Below are mean nearest-neighbour distance, effective hole mass and effective electron mass for 7 single layers that contain sulfur. The values come from PBEsol calculations run in GPAW.

```
crystal    mean nearest-neighbour distance (Å)  hole mass (mₑ)  electron mass (mₑ)
GeBiSbS4                                 2.682           0.675               0.154
TiSn3S8                                  2.508           0.299               0.415
HfSn3S8                                  2.558           0.341               0.329
Sb2Te2S                                  2.880           0.318               0.115
ZrSn3S8                                  2.555           0.349               0.350
Pb8Se5S3                                 2.739           0.128               0.127
Ge4TeSeS2                                2.470           0.185               0.179
```

GeBiSbS4 has the largest effective hole mass in the table, 0.675 mₑ. Pb8Se5S3 has the smallest, 0.128 mₑ. In this table, effective hole mass and effective electron mass show no clear relation.